The formation energy, shear modulus, density and bulk modulus of 12 crystals that contain lead follow. They were calculated with UPET 0.3.1, using PET-OMat-S.

| crystal | formation energy (eV/atom) | shear modulus (GPa) | density (g/cm³) | bulk modulus (GPa) |
|---|---|---|---|---|
| Si3Sn4Pb (Cm) | 0.210 | 26.5 | 5.2 | 44 |
| MgPb2S3 (P-3m1) | -0.793 | 29.5 | 6.2 | 57 |
| K4PbP2 (R-3m) | -0.129 | 8.2 | 2.6 | 14 |
| Cr6GaPb (Pm-3) | 0.347 | 67.0 | 9.2 | 159 |
| SiGe3Sn6Pb2 (C2) | 0.130 | 21.5 | 5.8 | 39 |
| ZrCuPb (P6_3/mmc) | -0.070 | 46.7 | 10.1 | 96 |
| V3Mn3SnPb (P3m1) | 0.130 | 53.1 | 9.0 | 99 |
| Pb2SeS (C2/m) | -0.554 | 24.5 | 7.6 | 49 |
| Na2GePbS4 (C2/m) | -0.593 | 19.1 | 4.2 | 24 |
| Sn2PbTe2Se (P2_1/m) | -0.380 | 20.4 | 6.7 | 39 |
| HfTiPb2N4 (Cm) | -0.698 | 33.8 | 8.4 | 76 |
| RhPb (NiAs type) | -0.050 | 36.1 | 12.1 | 106 |

In most cases a higher shear modulus goes with a higher bulk modulus. This is a tendency, not a law. Compare Si3Sn4Pb and Pb2SeS. The shear modulus of Si3Sn4Pb is higher: 26.5 GPa against 24.5 GPa. But its bulk modulus is lower: 44 GPa against 49 GPa. The highest bulk modulus belongs to Cr6GaPb, at 159 GPa. The lowest bulk modulus belongs to K4PbP2, at 14 GPa.